## How crystals of space group F-43m compare in mean nearest-neighbour distance, density and formation energy

This table gathers 11 crystals of space group F-43m and gives the mean nearest-neighbour distance, density and formation energy of each, as SevenNet-l3i5 predicts them in SevenNet 0.13.0.

```
crystal      mean nearest-neighbour distance (Å)  density (g/cm³)  formation energy (eV/atom)
BaLiBiTeO6                                2.1398             7.30                       -1.59
BaSrCrBiSe6                               2.7577             5.46                       -0.83
SrCrPbBiSe6                               2.7382             5.97                       -0.42
MgZnRh4O8                                 2.0420             6.45                       -1.07
BaSrHfPbO6                                2.2643             7.68                       -2.52
ZnCoRuGe                                  2.5614             9.56                       -0.14
BaLiPrTeO6                                2.1379             6.44                       -2.20
AlMo4S8                                   2.3285             4.68                       -0.85
BaZrSnPbO6                                2.2626             7.32                       -2.31
CaTiPbBiO6                                2.1762             6.98                       -1.89
SrCaZrTiO6                                2.1525             4.55                       -3.12
```

Knowing the mean nearest-neighbour distance of a crystal here tells us little about its density. The mean nearest-neighbour distance barely separates CaTiPbBiO6 (2.1762 Å) from SrCaZrTiO6 (2.1525 Å). The density does, with 6.98 g/cm³ against 4.55 g/cm³. ZnCoRuGe has the highest density in the table, 9.56 g/cm³, while SrCaZrTiO6 has the lowest, 4.55 g/cm³.